Computed formation energy and density of states near the Fermi level of crystals of space group Pm

The table below lists the formation energy and density of states near the Fermi level of 10 crystals of space group Pm, calculated with PBEsol in Quantum ESPRESSO. The mean atomic mass listed was obtained from the formula of each crystal.

```
crystal      formation energy (eV/atom)  mean atomic mass (u)  DOS within 0.2 eV of the Fermi level (states/eV per atom)
Ta3Ru3P2                        -0.3620                113.50                                                      0.408
CoPt3Si2Ge2                     -0.5857                105.70                                                      0.293
ZrTaW2Si4                       -0.3453                 94.02                                                      0.621
NiPtSi                          -0.6413                 93.95                                                      0.231
Pd3PtSi3Ge                      -0.6164                 83.90                                                      0.276
NiPdIr2Si4                      -0.6680                 82.74                                                      0.262
CoPd5Si2Ge                      -0.6228                 79.98                                                      0.462
CoNi2PdGe4                      -0.3669                 71.66                                                      0.314
Co3NiSi3Ge                      -0.5150                 49.05                                                      0.400
NaAgH2O2                        -0.8649                 27.48                                                      0.052
```

- ZrTaW2Si4 came out with the highest formation energy, -0.3453 eV/atom. At the other end, NaAgH2O2 gave -0.8649 eV/atom.
- In most cases, the crystals with the higher formation energy also showed the higher density of states near the Fermi level.
- The trend did not hold for CoNi2PdGe4 compared with CoPd5Si2Ge. Although CoNi2PdGe4 had the higher formation energy (-0.3669 eV/atom versus -0.6228 eV/atom), its density of states near the Fermi level (0.314 states/eV per atom) was lower than that of CoPd5Si2Ge (0.462 states/eV per atom).